### Calculated distance to the site's neighbours and change in volume per atom for point defects in crystals that contain carbon

This table holds calculated distance to the site's neighbours and change in volume per atom for 16 point defects in crystals that contain carbon. The method was PBEsol, and the program CP2K 2026.2.

```
crystal	crystal structure	defect	mean distance to neighbours (Å)	change in volume (%)
TiSiC2	P6_3mc	25% Sb	2.17	6.8
SiGePbC	P3m1	25% As, −2.4% biaxial strain in the (0001) plane	2.49	3.4
Si5SnC6	P3m1	20% Ga	2.03	3.0
Si7GeC8	P3m1	14.3% Ga	2.00	2.3
Zr3C2	R3m	7.14% Si	2.53	2.3
SiC	R-3m	12.5% Ga	2.02	1.6
ZrHf2C2N	P3m1	25% Sn, +2.4% biaxial strain in the (0001) plane	2.43	1.1
Sc4C3	I-43d	Y-doped, cell of 56 atoms	2.37	1.0
TaSiC2	P3m1	11.1% Al	2.05	0.9
ZnSnTeC	I2_12_12_1	25% Sb, −1% biaxial strain in the (001) plane	2.26	0.9
Si5C	P-6m2	As-doped, cell of 36 atoms	2.37	0.7
Si5GeC4	Cm	P-doped, cell of 30 atoms	1.84	-0.6
SnC	P6_3mc	4.17% Ga	2.09	-1.0
Nb5C2N3	P-6m2	20% Ti	2.19	-1.6
Ti2Si3C5	R3m	20% N	1.95	-1.6
GeSn4C3	P-43m	6.25% Ga	2.19	-1.7
```

The largest distance to the site's neighbours in the table is that of Zr3C2 with 7.14% Si, at 2.53 Å, and the smallest is that of P-doped Si5GeC4, at 1.84 Å. The values of the distance to the site's neighbours and of the change in volume per atom appear unrelated in this table.

A mean distance to the site's neighbours of 2.10 Å is found for the 9 crystals that contain silicon, and one of 2.29 Å for the others. The distance to the site's neighbours of TiSiC2 with 25% Sb is 2.17 Å and that of Nb5C2N3 with 20% Ti is 2.19 Å, almost equal. Their change in volume per atom, however, differs clearly: 6.8 % against −1.6 %.